## Results for crystals of four elements: formation energy and volume per atom

The table lists formation energy and volume per atom for 14 crystals of four elements, all calculated with r2SCAN in the unnamed plane-wave code.

```
crystal             formation energy (eV/atom)  volume per atom (Å³)
Cs2InCuO2 (C2/m)                         -0.87                30.876
Y4GaAgHg2 (R-3m)                         -0.55                24.479
Mg2ZnSe2S (Cmc2_1)                       -1.31                23.861
AlGa2AsP2 (P3m1)                         -0.57                21.157
Li2Ga2SeS3 (C2)                          -1.17                20.771
ZrTiCo2Sb2 (P-4m2)                       -0.71                17.699
Ba6SiSnO10 (I-42m)                       -2.83                17.630
GePbCO (P3m1)                             0.41                16.503
CdCuPb2O4 (P4/mmm)                       -0.86                16.445
Y2ScGaN4 (Pm)                            -1.41                15.276
V4In2BO (P-3m1)                          -0.58                13.881
Ba3HfTi2O9 (Cmm2)                        -3.49                13.539
Ni3PdSi2Ge2 (Pm)                         -0.37                13.350
BaMgTi2O6 (R3m)                          -3.14                12.530
```

The volume per atom ranged from 12.530 Å³ for BaMgTi2O6 to 30.876 Å³ for Cs2InCuO2. In this set, volume per atom and formation energy appeared unrelated. Of the crystals listed, 3 contain barium. Their mean volume per atom was 14.566 Å³, that of the others 19.482 Å³.